**Computed formation energy, density and mean nearest-neighbour distance in crystals of two elements**

This table gives calculated values of the formation energy, density and mean nearest-neighbour distance for 8 crystals of two elements. The calculations used PET-OMat-S as implemented in UPET.

```json
[
  {"crystal": "Rh3Ir", "structure": "Pmm2", "formation energy (eV/atom)": 0.0271, "density (g/cm³)": 14.632, "mean nearest-neighbour distance (Å)": 2.71},
  {"crystal": "AuIr", "structure": "WC type", "formation energy (eV/atom)": 0.4123, "density (g/cm³)": 19.974, "mean nearest-neighbour distance (Å)": 2.79},
  {"crystal": "GaAg", "structure": "CsCl type", "formation energy (eV/atom)": 0.0716, "density (g/cm³)": 8.270, "mean nearest-neighbour distance (Å)": 2.85},
  {"crystal": "RhSn", "structure": "P6/mmm", "formation energy (eV/atom)": -0.4280, "density (g/cm³)": 9.191, "mean nearest-neighbour distance (Å)": 2.73},
  {"crystal": "InTe", "structure": "I4/mcm", "formation energy (eV/atom)": -0.3091, "density (g/cm³)": 5.957, "mean nearest-neighbour distance (Å)": 3.05},
  {"crystal": "HfTa", "structure": "P-3m1", "formation energy (eV/atom)": 0.2165, "density (g/cm³)": 14.697, "mean nearest-neighbour distance (Å)": 3.02},
  {"crystal": "NbN", "structure": "P6_3/mmc", "formation energy (eV/atom)": -0.9184, "density (g/cm³)": 7.990, "mean nearest-neighbour distance (Å)": 2.23},
  {"crystal": "AlCu", "structure": "CsCl type", "formation energy (eV/atom)": -0.1614, "density (g/cm³)": 5.704, "mean nearest-neighbour distance (Å)": 2.58}
]
```

Crystals with a higher density tend to have a higher formation energy as well. RhSn and AlCu go against this tendency. The density of RhSn is higher (9.191 g/cm³ against 5.704 g/cm³), while its formation energy is lower: −0.4280 eV/atom against −0.1614 eV/atom. The highest formation energy in the table belongs to AuIr (0.4123 eV/atom), the lowest to NbN (−0.9184 eV/atom).